### Calculated minimum direct gaps for crystals that contain chlorine

The following table gives calculated minimum direct gaps for 17 crystals that contain chlorine. The calculations used LDA and were carried out with FLEUR. Prior to these calculations, all structures had been relaxed using rev-vdW-DF2. Unlike the other columns, the mean atomic mass is obtained from the formula alone.

```
crystal,mean atomic mass (u),minimum direct gap (eV)
LiCl (I4/mmm),21.20,5.54
MgCl2 (CdI2 type),31.74,5.09
ZnCl2 (R-3m),45.43,3.96
ZrGeCl6 (P-31m),47.07,2.43
CaSnCl4 (P4/nmm),50.10,3.01
CdGe2Cl6 (P-3m1),52.26,2.58
SnCl2 (Pnma),63.20,3.17
Sn4AsClF4 (Cm),66.12,0.52
CdPbCl4 (P2/m),76.90,3.39
SnPbCl4 (P2/m),77.95,2.37
BiSCl (P6_3mc),92.16,1.54
PbCl2 (CdI2 type),92.70,2.77
PbCl2 (Cmce),92.70,2.87
In2ICl (Amm2),98.00,1.15
AgBiTeCl2 (Cmcm),103.07,1.51
BiSeCl (P6_3mc),107.80,1.16
BiTeCl (P6_3mc),124.01,1.09
```

As a tendency, the minimum direct gap is smaller for crystals whose mean atomic mass is higher. One case that departs from this is CdPbCl4, whose mean atomic mass of 76.90 u exceeds the 47.07 u of ZrGeCl6, while its minimum direct gap of 3.39 eV is larger than the 2.43 eV of ZrGeCl6. A further exception concerns PbCl2 (CdI2 type) and Sn4AsClF4. PbCl2 (CdI2 type) has the higher mean atomic mass (92.70 u against 66.12 u), yet its minimum direct gap is larger (2.77 eV against 0.52 eV). Separating the 4 crystals that contain bismuth from the others gives mean values of the minimum direct gap of 1.32 eV and 2.99 eV, respectively. The series BiSCl 1.54 eV, BiSeCl 1.16 eV, BiTeCl 1.09 eV shows the minimum direct gap decreasing with each substitution further down the group. Of the crystals listed, LiCl has the largest minimum direct gap (5.54 eV) and Sn4AsClF4 the smallest (0.52 eV).